Listed below are 11 crystals of four elements, each with its maximum zone-centre phonon frequency without LO shift, minimum optical phonon frequency and mean nearest-neighbour distance, all calculated with PBEsol as implemented in GPAW 26.7.0.

```
crystal	structure	max. phonon at Γ, no LO shift (cm⁻¹)	min. optical phonon at Γ (cm⁻¹)	mean nearest-neighbour distance (Å)
MgGeCS	Pmm2	712	136.18	2.10
VZn2BAs4	I-4	565	53.78	2.21
CsNaSnF6	P3m1	553	-30.14	2.13
BeCdSi2As4	I-4	481	70.77	2.35
WMoSi2Ge2	Cmmm	395	157.10	2.63
AlGaInAs3	Imm2	359	56.28	2.49
Cu2HgSiTe4	I-42m	351	35.93	2.58
AlCd2CuTe4	I-42m	296	44.50	2.64
LuYZnOs	F-43m	186	96.58	2.93
KSr2AsI2	P-6m2	176	44.30	3.28
AgSn2AsBr2	P-6m2	162	30.50	2.87
```

The mean nearest-neighbour distance ranges from 2.10 Å for MgGeCS to 3.28 Å for KSr2AsI2. The table shows a broad inverse tendency: where the maximum zone-centre phonon frequency without LO shift is higher, the mean nearest-neighbour distance is usually smaller. VZn2BAs4 departs from this tendency. Its maximum zone-centre phonon frequency without LO shift is higher than that of CsNaSnF6 (565 cm⁻¹ against 553 cm⁻¹), yet its mean nearest-neighbour distance is larger (2.21 Å against 2.13 Å).

Where the table lists a negative phonon frequency, the frequency is in fact imaginary, and the structure cannot be regarded as stable in this form.